The table collects PET-MAD-S 1.6 results from UPET for the longitudinal speed of sound, density and Young's modulus of 12 crystals of space group C2/m.

```
crystal        longitudinal speed of sound (km/s)  density (g/cm³)  Young's modulus (GPa)
TiGa6W                                       4.87            9.033                  174.8
Hf4Ta3C7                                     5.74           13.465                  385.5
Ti2VCN2                                      9.34            5.477                  392.2
GeSnBi2Sb2Te8                                2.97            7.023                   38.3
Hf5NbC6                                      6.23           11.964                  417.3
HfTaC2                                       5.73           13.582                  384.7
ZrHf5C6                                      6.19           11.588                  407.4
Sc3Al2N5                                    10.15            4.228                  408.1
V2Cd2O7                                      5.32            4.714                   79.7
Al2CuRh                                      5.51            6.743                  138.0
Ti2WSi6                                      6.92            6.024                  261.0
VWGe4                                        5.80            9.888                  309.7
```

With 10.15 km/s, Sc3Al2N5 tops the table in longitudinal speed of sound, and GeSnBi2Sb2Te8 comes last with 2.97 km/s. Crystals with a higher longitudinal speed of sound tend to have a higher Young's modulus as well, although the trend is not strict. The tendency does not hold for Ti2WSi6 and Hf4Ta3C7. With a longitudinal speed of sound of 6.92 km/s, Ti2WSi6 exceeds Hf4Ta3C7 (5.74 km/s) in this respect, but its Young's modulus of 261.0 GPa is lower than that of Hf4Ta3C7, which is 385.5 GPa.